For 7 crystals of three elements, the table gives the minimum direct gaps as revTPSS calculations in VASP 6.6.1 yield them. The crystal structures rest on a relaxation with PBEsol, carried out before the present calculations. The mean atomic mass in the table follows from the formula and not from the calculations.

| crystal | structure | mean atomic mass (u) | minimum direct gap (eV) |
|---|---|---|---|
| Cd2TeSe | P-4m2 | 107.85 | 0.71 |
| Cd6SeS5 | P-4m2 | 76.14 | 1.13 |
| InCuO2 | P6_3/mmc | 52.59 | 0.80 |
| Ca3PbO4 | C2/m | 48.93 | 2.63 |
| CaSeO4 | F-43m | 30.51 | 3.10 |
| LiNbO3 | R-3c | 29.57 | 2.75 |
| InB3N4 | P-43m | 25.41 | 3.41 |

Crystals with a higher mean atomic mass tend to have a smaller minimum direct gap. One exception involves Cd6SeS5 and InCuO2. Although Cd6SeS5 has the higher mean atomic mass, with 76.14 u against 52.59 u, its minimum direct gap of 1.13 eV is larger than that of InCuO2, 0.80 eV. Of all entries, InB3N4 shows the largest minimum direct gap (3.41 eV), while Cd2TeSe shows the smallest (0.71 eV).